This table gives calculated values of the maximum atomic spin moment, formation energy and Fermi velocity for 8 crystals that contain iron. The calculations used rev-vdW-DF2 as implemented in VASP 6.6.1.

| crystal | max. spin moment of an atom (μB) | formation energy (eV/atom) | mean Fermi velocity (×10⁵ m/s) |
|---|---|---|---|
| FeCl2 (CdI2 type) | 3.5 | -0.843 | 1.48 |
| FeCl2 (P-3m1) | 3.5 | -0.843 | 1.47 |
| FeBr2 (P-3m1) | 3.5 | -0.637 | 1.23 |
| FeI2 (P-3m1) | 3.4 | -0.363 | 1.00 |
| Fe2TeSe (P4mm) | 1.7 | -0.140 | 2.64 |
| FeTe (P4/nmm) | 2.0 | -0.038 | 2.89 |
| FeRu2Sn (Heusler) | 3.1 | 0.027 | 3.57 |
| FeTe (NiAs type) | 1.7 | 0.031 | 3.05 |

Among these crystals, the Fermi velocity is highest for FeRu2Sn and lowest for FeI2, at 3.57 ×10⁵ m/s and 1.00 ×10⁵ m/s respectively. Crystals with a higher Fermi velocity tend to have a higher formation energy as well. FeCl2 (CdI2 type) and FeI2 go against this tendency. The Fermi velocity of FeCl2 (CdI2 type) is higher (1.48 ×10⁵ m/s against 1.00 ×10⁵ m/s), while its formation energy is lower: -0.843 eV/atom against -0.363 eV/atom.